I ran r2SCAN+D3(BJ) calculations in VASP for 6 point defects in crystals that contain tungsten, and the table gives their maximum shift of a host atom, defect formation energy and gap between filled and empty levels.

\begin{tabular}{lrrrrr}
\hline
crystal & crystal structure & defect & max. shift of a host atom (Å) & defect formation energy (eV) & gap between filled and empty levels (eV) \\
\hline
W2Mo2Se7S & Pm & Se vacancy (site 4 of 7), cell of 23 atoms & 0.08 & 3.2 & 0.6 \\
WMoSeS3 & P3m1 & W-on-Mo antisite (next to 6 S), cell of 36 atoms & 0.01 & 0.2 & 0.8 \\
WMoSe2S2 & P3m1 & Se vacancy (site 3 of 4), cell of 35 atoms & 0.05 & 2.9 & 0.1 \\
WMo3S8 & Pmm2 & W-on-Mo antisite (site 1 of 3), cell of 24 atoms & 0.01 & 0.2 & 1.0 \\
WMoSe4 & P-6m2 & Se-on-W antisite, cell of 24 atoms & 0.15 & 5.2 & 0.0 \\
W4SeS7 & Cm & S vacancy (site 3 of 7), cell of 23 atoms & 0.05 & 3.6 & 0.5 \\
\hline
\end{tabular}

Crystals with a higher defect formation energy mostly have a larger maximum shift of a host atom as well. Against this trend, the S vacancy in W4SeS7 has a maximum shift of a host atom of 0.05 Å, which is smaller than the 0.08 Å of the Se vacancy in W2Mo2Se7S, although its defect formation energy of 3.6 eV is higher than the 3.2 eV of the Se vacancy in W2Mo2Se7S. The defects carry no charge, and each energy is for exchange of atoms with the pure elements.